# Crystals of space group P3m1 that contain carbon compared by volume per atom and density

Calculations with PET-OMAD-S in UPET supplied the volume per atom and density for the 9 crystals of space group P3m1 that contain carbon listed here. The mean atomic mass is included for reference. It depends only on the formula and not on any calculation. It should be kept in mind that such calculations say nothing about whether every one of these crystals can be synthesised. Some are known only as theoretical structures.

```
crystal,volume per atom (Å³),mean atomic mass (u),density (g/cm³)
HfTaCN,11.6,96.36,13.842
Ta4VWC6,10.5,85.89,13.620
HfMoCO,11.1,75.61,11.268
Ge2SnPb3C2,22.7,113.70,8.328
Ge2C,14.9,52.42,5.828
ZrSi2Ge2C,16.2,50.78,5.192
TaSi5Ge3C3,15.5,47.94,5.140
Ti3V3Al2C4,11.5,33.20,4.812
SiGeC,14.0,37.58,4.465
```

Broadly speaking, mean atomic mass and density increase together in this table. The trend fails for Ge2SnPb3C2 against Ta4VWC6: Ge2SnPb3C2 leads in mean atomic mass (113.70 u against 85.89 u), but its density is lower (8.328 g/cm³ against 13.620 g/cm³). The lower density of Ge2SnPb3C2 compared with Ta4VWC6 follows entirely from the space its atoms occupy: 22.7 Å³ per atom, against 10.5 Å³. This outweighs their greater mass. The spread in density is bounded by SiGeC, at 4.465 g/cm³, and HfTaCN, at 13.842 g/cm³.